## Calculated birefringence, effective hole mass and minimum optical phonon frequency for crystals of three elements

Calculations with PBEsol in VASP gave the birefringence, effective hole mass and minimum optical phonon frequency of the 9 crystals of three elements listed here.

| crystal | structure | birefringence, extraordinary less ordinary index | hole mass (mₑ) | min. optical phonon at Γ (cm⁻¹) |
|---|---|---|---|---|
| K2TeCl6 | Fm-3m | 0.00 | 1.742 | -46 |
| Au4BrN | P-43m | 0.00 | 0.350 | 21 |
| Cs3As2Cl9 | P-3m1 | -0.03 | 1.180 | 42 |
| Ca2MgTe3 | P-3m1 | 0.01 | 0.327 | 67 |
| TaAlO4 | I4_1md | 0.03 | 1.814 | 98 |
| ScTaO4 | I-4m2 | -0.09 | 1.735 | 109 |
| NaYbSe2 | R-3m | -0.36 | 0.371 | 110 |
| CaBe2N2 | P-3m1 | 0.14 | 0.550 | 260 |
| LiAlC | half-Heusler | 0.00 | 0.424 | 533 |

The effective hole mass showed no clear dependence on minimum optical phonon frequency across the table. The calculated effective hole mass was largest for TaAlO4 (1.814 mₑ) and smallest for Ca2MgTe3 (0.327 mₑ). Although ScTaO4 and NaYbSe2 were nearly matched in minimum optical phonon frequency (109 cm⁻¹ against 110 cm⁻¹), the effective hole mass came out at 1.735 mₑ for ScTaO4 and 0.371 mₑ for NaYbSe2. A negative value in the phonon table stood for an imaginary frequency. This was read as a sign that the structure was not stable in the given form.